### Table of density of states near the Fermi level, outward shift of the neighbours and defect formation energy for point defects in crystals that contain platinum

For 16 point defects in crystals that contain platinum, the table gives the density of states near the Fermi level, outward shift of the neighbours and defect formation energy as calculated with PBE in the unnamed plane-wave code.

| crystal | crystal structure | defect | DOS within 0.4 eV of the Fermi level (states/eV per atom) | mean outward shift of neighbours (Å) | defect formation energy (eV) |
|---|---|---|---|---|---|
| PtRu5 | P-6m2 | Ru vacancy (site 3 of 3), +1.5% biaxial strain in the (0001) plane, cell of 23 atoms | 1.2 | −0.032 | 3.1 |
| NiPtSiGe | P2_1/m | Ge-on-Pt antisite, cell of 32 atoms | 0.4 | 0.044 | 2.6 |
| MnPt3 | Cu3Au type | Mn vacancy, cell of 31 atoms | 0.9 | −0.026 | 2.1 |
| Pt3IrSi4 | Pm | Ir vacancy, cell of 31 atoms | 0.2 | −0.084 | 1.9 |
| Ni5Pt3Si8 | Pm | Ni vacancy (site 4 of 5), cell of 31 atoms | 0.3 | −0.063 | 1.8 |
| Pt3Ru5 | Pmm2 | Ru vacancy (site 1 of 5), cell of 31 atoms | 1.2 | −0.014 | 1.7 |
| Ni3Pt5Si6Ge2 | Pm | Si vacancy (site 6 of 6), cell of 31 atoms | 0.3 | 0.022 | 1.1 |
| Ni3PtSi4 | Pmc2_1 | Ni-on-Si antisite (site 3 of 4), cell of 32 atoms | 0.4 | 0.035 | 1.0 |
| BaSrPt2Sb6 | Amm2 | Pt vacancy (site 2 of 2), cell of 29 atoms | 0.4 | 0.060 | 0.9 |
| PtBi2 | P31m | Bi vacancy (site 1 of 3), cell of 26 atoms | 0.4 | −0.087 | 0.7 |
| Pt | fcc | Pt vacancy, cell of 26 atoms | 1.5 | −0.063 | 0.7 |
| Cu3AgPt | R3m | Ag-on-Pt antisite, cell of 35 atoms | 0.4 | 0.017 | 0.6 |
| NiPt3 | Cu3Au type | Ni-on-Pt antisite, cell of 32 atoms | 1.5 | −0.035 | 0.4 |
| Ni2PdPt | Pmmm | Pd-on-Pt antisite, cell of 32 atoms | 1.5 | 0.004 | 0.3 |
| CoNiPt | P3m1 | Ni-on-Co antisite, cell of 27 atoms | 1.2 | 0.014 | −0.1 |
| HfPtBi | I4mm | Pt-on-Bi antisite, cell of 27 atoms | 0.4 | −0.033 | −0.9 |

The largest outward shift of the neighbours in the table belongs to the Pt vacancy in BaSrPt2Sb6, the smallest outward shift of the neighbours to the Bi vacancy in PtBi2. The table shows no clear relation between outward shift of the neighbours and density of states near the Fermi level.

The defects are neutral, and their energies refer to atoms exchanged with the pure elements.